The table lists minimum direct gap and electron affinity for 6 films that contain aluminium. All values were calculated with rev-vdW-DF2 in CP2K 2026.2. All structures come from an earlier relaxation with r2SCAN.

| crystal | crystal structure | film | minimum direct gap (eV) | electron affinity (eV) |
|---|---|---|---|---|
| AlBN2(11-20) | R3m | 5.7 Å | 2.8 | 2.84 |
| GaAlN2(010) | Cm | 7.9 Å | 2.2 | 3.69 |
| ScAl5N6(010) | C2/m | 13.2 Å | 1.0 | 3.84 |
| AlAs(10-10) | wurtzite | 6.9 Å | 1.9 | 3.90 |
| AlInO3(10-10) | P6_3/mmc | 5.7 Å | 1.5 | 4.68 |
| Al2GaAsP2(010) | Imm2 | 5.9 Å | 0.6 | 5.20 |

Crystals with a larger minimum direct gap mostly have a smaller electron affinity. The trend is not strict. AlAs(10-10) goes against this. Its minimum direct gap is larger than that of ScAl5N6(010), 1.9 eV against 1.0 eV. Yet its electron affinity is larger: 3.90 eV against 3.84 eV. The 3 crystals that contain nitrogen have a mean minimum direct gap of 2.0 eV. The others average 1.3 eV.